**The distance to the site's neighbours and density of states near the Fermi level of point defects in crystals that contain tantalum**

The table summarizes r2SCAN results from the unnamed code for the distance to the site's neighbours and density of states near the Fermi level of 11 point defects in crystals that contain tantalum.

| crystal | crystal structure | defect | mean distance to neighbours (Å) | DOS within 0.4 eV of the Fermi level (states/eV per atom) |
|---|---|---|---|---|
| TaNb3Se8 | P2/m | Sb-doped, cell of 24 atoms | 2.796 | 0.45 |
| TaSiC2 | P3m1 | As-doped, cell of 48 atoms | 2.238 | 0.14 |
| Ta4NbN5 | P-6m2 | Mo-doped, cell of 40 atoms | 2.218 | 0.06 |
| TiTaAl2 | C2/m | Pb-doped, cell of 36 atoms | 2.924 | 0.54 |
| ZrHf2Ta3N6 | P3m1 | O-doped, cell of 48 atoms | 2.280 | 0.29 |
| HfTa4C5 | R-3m | Ti-doped, cell of 40 atoms | 2.244 | 0.28 |
| TaWO4 | Cmmm | 6.25% Br | 2.491 | 0.42 |
| Ta2PdSe3S3 | – | P-doped, sheet, cell of 27 atoms | 2.484 | 0.14 |
| TaW3Si8 | I4/mmm | Ga-doped, cell of 24 atoms | 2.655 | 0.24 |
| Ti3Ta2Si3 | Ama2 | Sb-doped, cell of 32 atoms | 2.847 | 0.70 |
| Ta2GaC | P6_3/mmc | W-doped, cell of 32 atoms | 2.146 | 0.35 |

The largest distance to the site's neighbours in the table belongs to Pb-doped TiTaAl2 (2.924 Å), and the smallest to W-doped Ta2GaC (2.146 Å). There is a general trend for the distance to the site's neighbours to be larger where the density of states near the Fermi level is higher. Not every crystal follows this pattern. Compare W-doped Ta2GaC and P-doped Ta2PdSe3S3, whose density of states near the Fermi level values are 0.35 states/eV per atom and 0.14 states/eV per atom, respectively. Although the density of states near the Fermi level of W-doped Ta2GaC is higher, its distance to the site's neighbours (2.146 Å) is smaller than that of P-doped Ta2PdSe3S3 (2.484 Å).